# Band gap and electron affinity of films with (11-20) faces

In this section I turn to 6 films with (11-20) faces. Their band gap and electron affinity, as listed below, come from calculations with r2SCAN that I carried out in VASP. The geometries come from an earlier relaxation with PBEsol.

```
crystal	crystal structure	film	band gap (eV)	electron affinity (eV)
Tl3IBr2(11-20)	P-6m2	4.5 Å	3.1	2.3
LaAlH6(11-20)	R-3m	16.1 Å	2.7	3.0
AlGa2In2P5(11-20)	R3m	4.0 Å	2.2	3.6
GeSn(11-20)	wurtzite	8.6 Å, H-capped	1.5	3.4
Mg3P2(11-20)	P-3m1	8.3 Å	1.4	3.1
B2PN(11-20)	P3m1	8.6 Å	1.0	3.7
```

No crystal in the table exceeds Tl3IBr2(11-20) in band gap (3.1 eV), and none falls below B2PN(11-20) (1.0 eV). By and large, band gap and electron affinity run against each other in this table. A counterexample: AlGa2In2P5(11-20) (band gap 2.2 eV, electron affinity 3.6 eV) and Mg3P2(11-20) (band gap 1.4 eV, electron affinity 3.1 eV). The band gap of AlGa2In2P5(11-20) is larger, yet its electron affinity is larger. Among the crystals that contain phosphorus, of which there are 3, the band gap averages 1.5 eV, while among the rest it averages 2.4 eV.